Calculations with PBEsol in VASP gave electron affinity and surface energy for 9 films with (001) faces, as tabulated below.

| crystal | crystal structure | film | electron affinity (eV) | surface energy (J/m²) |
|---|---|---|---|---|
| NaClO3(001) | P2_1/m | 18.7 Å | 1.73 | 0.104 |
| BaSe(001) | rock salt | 13.1 Å | 2.50 | 0.327 |
| HfNb2O6(001) | P4_2/mnm | 4.5 Å | 3.10 | 1.479 |
| TaAlO4(001) | C2/m | 18.5 Å | 3.13 | 0.895 |
| La2CdSnO6(001) | P2_1/c | 6.0 Å | 3.40 | 0.916 |
| ZrSeO(001) | P2_13 | 5.8 Å | 3.45 | 1.079 |
| PtI2(001) | P2_1/c | 13.6 Å | 5.18 | 0.461 |
| TaNO(001) | P2_1/c | 10.2 Å | 5.19 | 1.895 |
| TiGe2O6(001) | C2/c | 7.9 Å | 6.98 | 1.582 |

In most pairs of crystals, the one with the higher surface energy also has the larger electron affinity. An exception: HfNb2O6(001) has a surface energy of 1.479 J/m² against 0.461 J/m² for PtI2(001), so the higher value, but an electron affinity of 3.10 eV against 5.18 eV, which is smaller. Of all entries, TaNO(001) shows the highest surface energy and NaClO3(001) the lowest: 1.895 J/m² against 0.104 J/m².